## Calculated formation energy and lattice parameter a of crystals of space group P3m1 that contain boron

Runs with SevenNet-l3i5 in SevenNet give the formation energy and lattice parameter a of 8 crystals of space group P3m1 that contain boron shown below.

```
crystal   formation energy (eV/atom)   a (Å)
In3BN4                         0.215  3.3860
GaB2AsN2                      −0.062  3.0426
LiBTe2                        −0.077  3.8279
GaB2PN2                       −0.256  2.9077
FeW3B8                        −0.314  2.9997
W3MoB8                        −0.382  3.0204
YAlBN3                        −0.691  3.1629
Y2Sc3BN6                      −1.162  3.2431
```

The lattice parameter a is largest for LiBTe2, at 3.8279 Å, and smallest for GaB2PN2, at 2.9077 Å. Knowing the lattice parameter a of a crystal here says little about its formation energy.